# Computed values of volume per atom, density, isotopically pure lattice thermal conductivity at 300 K and bulk modulus across crystals that contain carbon

This section reports calculated volume per atom, density, isotopically pure lattice thermal conductivity at 300 K and bulk modulus for 9 crystals that contain carbon. All values were obtained with PET-OMat-S as implemented in UPET 0.3.1.

```
crystal         volume per atom (Å³)  density (g/cm³)  lattice thermal conductivity at 300 K, single isotopes (W/(m K))  bulk modulus (GPa)
SiC3 (P-4m2)                   8.100            3.286                                                             196.6               262.9
Si3C5 (P-43m)                  9.275            3.229                                                             214.8               227.8
SiC (P6_3mc)                  10.492            3.173                                                             361.7               212.8
SiC (wurtzite)                10.503            3.170                                                             449.1               208.8
Al2CO (R-3m)                  10.149            3.353                                                              11.8               183.1
TiSiC2 (R3m)                  11.933            3.478                                                              93.3               172.0
Al2CO (P-4m2)                 11.312            3.008                                                              46.0               150.0
Al2CO (I-42d)                 11.438            2.975                                                              30.6               148.7
KAlC2O6 (R-3)                 11.875            2.602                                                               4.9                61.0
```

In general, the bulk modulus is higher where the isotopically pure lattice thermal conductivity at 300 K is higher, with some exceptions. One departure from the trend concerns SiC (wurtzite) and SiC3. With an isotopically pure lattice thermal conductivity at 300 K of 449.1 W/(m K), SiC (wurtzite) lies above SiC3 at 196.6 W/(m K), but its bulk modulus, 208.8 GPa, is lower than that of SiC3, 262.9 GPa. For the 4 crystals that contain oxygen, the isotopically pure lattice thermal conductivity at 300 K averages 23.3 W/(m K). The corresponding figure for the other crystals is 263.1 W/(m K). Of the crystals in the table, SiC (wurtzite) has the highest isotopically pure lattice thermal conductivity at 300 K at 449.1 W/(m K), and KAlC2O6 the lowest at 4.9 W/(m K).